Computed energy of the first bright exciton, refractive index at 589 nm with excitons and exciton binding energy across crystals that contain carbon

Below are the calculated energy of the first bright exciton, refractive index at 589 nm with excitons and exciton binding energy of 6 crystals that contain carbon. All values were obtained with HSE06+BSE in VASP. All structures were relaxed with rVV10 before these calculations.

```
crystal,structure,first bright exciton (eV),"refractive index at 589 nm, with excitons",binding energy of the lowest direct exciton (eV)
PbH9C3I,P2_1/m,3.175,2.30,0.873
H3CF,P2_1/c,7.477,1.48,3.570
H3CCl,P2_1/c,5.972,1.67,2.462
H4CSN2,P2_12_12,3.819,1.97,2.048
H3CI,P2_1/c,3.159,1.97,1.400
H4CN2O,P2_12_12,5.044,1.71,2.934
```

Crystals with a higher refractive index at 589 nm with excitons tend to have a smaller exciton binding energy. The tendency does not hold for H4CN2O and H3CCl. Although H4CN2O has the higher refractive index at 589 nm with excitons, 1.71 compared with 1.67, its exciton binding energy of 2.934 eV is larger than the 2.462 eV of H3CCl. The exciton binding energy ranges from 0.873 eV for PbH9C3I to 3.570 eV for H3CF.